# Bulk modulus, transverse speed of sound and volume per atom of crystals that contain aluminium

Here we compare bulk modulus, transverse speed of sound and volume per atom for 7 crystals that contain aluminium. The values come from calculations with MACE-MPA-0, run in MACE.

\begin{tabular}{lrrrr}
\hline
crystal & structure & bulk modulus (GPa) & transverse speed of sound (km/s) & volume per atom (Å³) \\
\hline
AlBAsN & Pmc2\_1 & 94.2 & 3.038 & 13.11 \\
Al2Ir & antifluorite & 138.4 & 2.348 & 17.02 \\
Al8CuPtIr2 & C222 & 145.0 & 2.664 & 15.73 \\
AlInBi2 & R3m & 33.9 & 1.279 & 36.17 \\
Al4FeHgS8 & F-43m & 84.4 & 2.928 & 19.04 \\
Al2Ga3InSb4As2 & Cm & 51.5 & 2.310 & 28.72 \\
Al2Ga2CO4 & Cc & 95.6 & 3.609 & 13.23 \\
\hline
\end{tabular}

Bulk modulus spans from 33.9 GPa for AlInBi2 to 145.0 GPa for Al8CuPtIr2. So Al8CuPtIr2 has the highest bulk modulus and AlInBi2 the lowest bulk modulus. Look at volume per atom and bulk modulus side by side. A larger volume per atom usually comes with a lower bulk modulus. Al2Ir goes against this. Its volume per atom is larger than that of AlBAsN, 17.02 Å³ against 13.11 Å³. Yet its bulk modulus is higher: 138.4 GPa against 94.2 GPa.